## Calculated volume per atom and density of crystals of four elements

Below are the volume per atom and density of 10 crystals of four elements. They were calculated, not measured. The method was PBE, and the program was Quantum ESPRESSO. The column of mean atomic mass was not calculated. It is derived from each formula.

```
crystal              mean atomic mass (u)  volume per atom (Å³)  density (g/cm³)
ZrHfTiO6 (P3m1)                      46.0                10.489            7.275
B3AsPN (P3m1)                        25.4                10.561            3.992
NaTi2BiO6 (R3)                       42.4                12.148            5.792
Sc2GaInO6 (Cm)                       37.0                12.232            5.029
SrTi2SnO6 (P4/mmm)                   39.8                12.253            5.395
SrCaCu2O4 (P4/mmm)                   39.8                12.762            5.185
Ti8Al4CN3 (P-3m1)                    34.1                13.418            4.215
Al2CuPtRu2 (P4/mmm)                  85.8                13.695           10.402
Al3InAsP3 (Pmm2)                     45.5                22.788            3.312
GeSb2Te3Se (Imm2)                   111.1                32.307            5.712
```

The density and the mean atomic mass tend to rise together. This holds for most, though not necessarily all, entries. Sc2GaInO6 does not fit this pattern when set beside Al3InAsP3. Its density is higher, 5.029 g/cm³ against 3.312 g/cm³. Its mean atomic mass is lower, 37.0 u against 45.5 u. Al3InAsP3 is less dense than Sc2GaInO6, although its atoms are heavier. The reason is the space per atom. Each atom of Al3InAsP3 occupies 22.788 Å³. In Sc2GaInO6 the value is 12.232 Å³.